The table covers 12 crystals of space group Immm. Its columns give the maximum atomic spin moment and formation energy. Every value comes from a calculation with PBEsol in Quantum ESPRESSO.

```
crystal    max. spin moment of an atom (μB)  formation energy (eV/atom)
Ti3TaO8                                 0.2                     -3.0675
Sr3Fe2O5                                2.2                     -2.1971
VW2N3                                   1.1                     -0.3995
Ni6Pd                                   0.7                      0.0295
Mn3Al4                                  2.4                     -0.0532
TiNbV2O8                                1.0                     -2.6762
V2MoSnO8                                1.0                     -2.0854
Mn3B4                                   1.6                     -0.4540
Ta2CrC3                                 1.9                     -0.4037
MnCoNi5Pt                               3.2                     -0.0661
Mg2FeNiF8                               3.5                     -2.6332
Mn2CoO3                                 3.7                     -1.0431
```

The maximum atomic spin moment ranges from 0.2 μB for Ti3TaO8 to 3.7 μB for Mn2CoO3. Here the maximum atomic spin moment does not follow the formation energy in any clear pattern. With -2.6762 eV/atom and -2.6332 eV/atom, the formation energy of TiNbV2O8 and Mg2FeNiF8 is nearly the same. The maximum atomic spin moment of TiNbV2O8 is 1.0 μB, that of Mg2FeNiF8 is 3.5 μB.